The table lists mean nearest-neighbour distance and density for 19 crystals of three elements, calculated at the MACE-MPA-0 level with MACE 0.3.16. The mean atomic mass needs no calculation of the crystal and is derived from the formula alone.

```
crystal            mean nearest-neighbour distance (Å)  density (g/cm³)  mean atomic mass (u)
Ta4VC5 (C2/m)                                    2.173             12.8                    83
Ag3Pt3Si2 (Pmmm)                                 2.698             12.7                   121
TaNbN2 (Pc)                                      2.218             11.5                    75
TaNbCo4 (R-3m)                                   2.518             11.0                    85
Fe2Ni5Cu (Pmmm)                                  2.503              8.6                    59
TiAlRu2 (P4/mmm)                                 2.636              8.2                    69
Ru6MoSi6 (P6/mmm)                                2.410              7.9                    67
Pb4Se3S (R-3m)                                   3.079              7.7                   137
Pb3SeS2 (I4/mmm)                                 2.991              7.5                   127
ScBiO3 (P-3m1)                                   2.248              7.3                    60
TaNbO5 (Immm)                                    1.958              5.9                    51
AlB3Sb4 (P-43m)                                  2.362              5.4                    68
BaTiO3 (R-3)                                     2.064              5.3                    47
ZnCdSe2 (P-4m2)                                  2.553              5.2                    84
Cd4HgS5 (I-4m2)                                  2.576              5.1                    81
V2AlB2 (Cmmm)                                    2.057              4.9                    30
Li2PdO2 (C2)                                     1.999              4.6                    30
ScGaN2 (Pna2_1)                                  1.997              4.5                    36
CrHO2 (Pmn2_1)                                   1.394              4.3                    21
```

The mean nearest-neighbour distance tends to follow the mean atomic mass: a higher mean atomic mass usually comes with a larger mean nearest-neighbour distance. Compare Ta4VC5 with Fe2Ni5Cu: the mean atomic mass is 83 u against 59 u, while the mean nearest-neighbour distance is 2.173 Å against 2.503 Å, so the mean nearest-neighbour distance of Ta4VC5 is smaller despite its higher mean atomic mass. The mean nearest-neighbour distance ranges from 1.394 Å for CrHO2 to 3.079 Å for Pb4Se3S.